The table below lists the band gap and ionisation energy of 20 films that contain magnesium, calculated with LDA in GPAW. All structures were relaxed with r2SCAN before these calculations were carried out.

| crystal | crystal structure | film | band gap (eV) | ionisation energy (eV) |
|---|---|---|---|---|
| MgSe(110) | zinc blende | 16.8 Å | 2.544 | 6.40 |
| MgPbS2(010) | Pmmn | 17.1 Å | 1.324 | 4.82 |
| Mg5ZnO6(010) | Cmmm | 19.0 Å | 2.442 | 4.65 |
| MgS(001) | rock salt | 7.8 Å | 2.529 | 5.93 |
| MgZnTe2(11-20) | P3m1 | 8.8 Å | 2.104 | 5.80 |
| Mg2Si(111) | antifluorite | 11.0 Å | 0.487 | 3.52 |
| Mg2SeS(100) | Pmmn | 3.8 Å | 1.822 | 5.75 |
| MgCd2Te2Se(11-20) | P3m1 | 8.9 Å | 1.597 | 5.73 |
| MgC2(001) | I4/mmm | 8.4 Å | 2.471 | 7.03 |
| MgPbTeSe(11-20) | R3m | 6.4 Å | 0.690 | 4.90 |
| MgZn2Te3(11-20) | P3m1 | 6.5 Å | 1.793 | 5.59 |
| MgScGa(110) | half-Heusler | 9.0 Å | 0.155 | 4.04 |
| MgBe2As2(11-20) | P-3m1 | 15.1 Å | 0.756 | 4.76 |
| MgHf2O5(001) | Cmcm | 10.4 Å | 3.577 | 5.75 |
| MgZn2CdS4(010) | Cm | 7.8 Å | 2.367 | 6.49 |
| MgSiO3(001) | C2/c | 7.4 Å | 3.130 | 6.20 |
| MgO(11-20) | wurtzite | 16.5 Å | 3.104 | 6.00 |
| MgGeO2(001) | Pnma | 15.1 Å | 1.523 | 5.52 |
| Mg3HgSe2S2(11-20) | P3m1 | 10.4 Å | 1.675 | 6.06 |
| MgZnO2(11-20) | P-6m2 | 7.0 Å | 1.323 | 5.21 |

A larger band gap mostly goes together with a higher ionisation energy in this table. Exceptions exist, such as MgHf2O5(001) compared with MgZn2CdS4(010). The band gap of MgHf2O5(001) (3.577 eV) is larger than that of MgZn2CdS4(010) (2.367 eV), but its ionisation energy (5.75 eV) is lower than 6.49 eV. In terms of band gap, MgHf2O5(001) comes out on top with 3.577 eV, and MgScGa(110) at the bottom with 0.155 eV. Although the band gap is nearly equal for Mg5ZnO6(010) (2.442 eV) and MgC2(001) (2.471 eV), their ionisation energy differs clearly: 4.65 eV against 7.03 eV. Averaged over the 6 crystals that contain oxygen, the band gap comes to 2.517 eV, while the other crystals give a mean of 1.594 eV.